Crystals that contain magnesium: maximum zone-centre phonon frequency without LO shift, density, band gap and volume per atom

VASP was used to calculate the maximum zone-centre phonon frequency without LO shift, density, band gap and volume per atom of 7 crystals that contain magnesium with r2SCAN+rVV10, and the results were entered in the table.

```
crystal            max. phonon at Γ, no LO shift (cm⁻¹)  density (g/cm³)  band gap (eV)  volume per atom (Å³)
MgAu (CsCl type)                                 207.21           10.644            0.0                 17.26
MgCdHgTe3 (P3m1)                                 257.50            5.800            0.7                 34.36
MgHgS2 (R3m)                                     365.16            5.534            0.7                 21.68
MgI2 (CdI2 type)                                 263.31            4.482            4.1                 34.34
KMgBO3 (P6_3/mmc)                               1191.52            3.120            5.0                 10.84
MgSc (CsCl type)                                 271.63            2.486            0.0                 23.13
LiMg (CsCl type)                                 369.93            1.300            0.0                 19.95
```

The density ranged from 1.300 g/cm³ for LiMg to 10.644 g/cm³ for MgAu. Crystals with a higher maximum zone-centre phonon frequency without LO shift tended to have a lower density. The tendency did not hold for MgHgS2 and MgI2. With a higher maximum zone-centre phonon frequency without LO shift (365.16 cm⁻¹ against 263.31 cm⁻¹), MgHgS2 nevertheless had the higher density of the two (5.534 g/cm³ against 4.482 g/cm³). With a maximum zone-centre phonon frequency without LO shift of 365.16 cm⁻¹, MgHgS2 was close to LiMg (369.93 cm⁻¹), but its density of 5.534 g/cm³ differed clearly from the 1.300 g/cm³ of LiMg.